This table gives the band gap and volume per atom of 9 crystals that contain oxygen. The figures were calculated, using rev-vdW-DF2 within Quantum ESPRESSO 7.5.

```
crystal,structure,band gap (eV),volume per atom (Å³)
CdGe2SnO5,P3m1,0.00,14.685
TiZnPbO4,I4mm,0.30,13.379
BiSbO4,Cmmm,0.78,14.591
Mg3CdO4,Pm-3m,1.20,10.702
LiSbO2,P4mm,1.40,14.891
ZnPb2O3,P4mm,1.50,18.046
GePb5O8,P-1,2.13,16.411
P2O3,Fd-3m,4.09,16.840
MgO,rock salt,4.74,9.478
```

We find no clear pattern linking the volume per atom to the band gap in this set. For the band gap, the extremes are MgO (4.74 eV) and CdGe2SnO5 (0.00 eV), the former being the largest and the latter the smallest.